Table of distance to the site's neighbours, change in volume per atom and density of states near the Fermi level for point defects in crystals that contain zirconium

This table covers 11 point defects in crystals that contain zirconium. The distance to the site's neighbours, change in volume per atom and density of states near the Fermi level shown for each were calculated with r2SCAN+rVV10, with the unnamed plane-wave code as the code.

| crystal | crystal structure | defect | mean distance to neighbours (Å) | change in volume (%) | DOS within 0.4 eV of the Fermi level (states/eV per atom) |
|---|---|---|---|---|---|
| ZrHfH4 | Imma | Ti-doped, cell of 24 atoms | 1.973 | -2.7 | 0.2 |
| ZrRu | CsCl type | W-doped, cell of 32 atoms | 2.749 | -1.1 | 0.4 |
| Zr3C2 | R-3c | 6.25% N | 2.312 | -0.4 | 0.6 |
| Zr6In2Co | P-62m | 25% Mg | 3.119 | -0.1 | 1.1 |
| ZrHf2Ta3N6 | P3m1 | O-doped, cell of 48 atoms | 2.274 | 0.2 | 0.3 |
| Zr2Ti3N5 | R-3m | 6.67% O | 2.265 | 0.4 | 0.4 |
| ZrNi2Si2 | I4/mmm | Cu-doped, cell of 25 atoms | 2.297 | 0.4 | 0.5 |
| ZrN | rock salt | C-doped, cell of 32 atoms | 2.278 | 0.5 | 0.3 |
| ZrAg5 | P4/mmm | Cd-doped, cell of 24 atoms | 2.974 | 0.6 | 0.5 |
| Zr2Fe | I4/mcm | Cu-doped, cell of 24 atoms | 2.769 | 0.6 | 0.9 |
| Zr2Hf2TiN5 | R3m | Sn-doped, cell of 40 atoms | 2.223 | 0.8 | 0.3 |

On the whole, the distance to the site's neighbours goes up with the density of states near the Fermi level: where the density of states near the Fermi level is higher, the distance to the site's neighbours is mostly larger too. One exception is Zr2Ti3N5 with 6.67% O compared with C-doped ZrN: Zr2Ti3N5 with 6.67% O has the higher density of states near the Fermi level of the two (0.4 states/eV per atom against 0.3 states/eV per atom), yet its distance to the site's neighbours is smaller (2.265 Å against 2.278 Å). On average, the density of states near the Fermi level is 0.3 states/eV per atom for the 3 crystals that contain hafnium and 0.6 states/eV per atom for all others.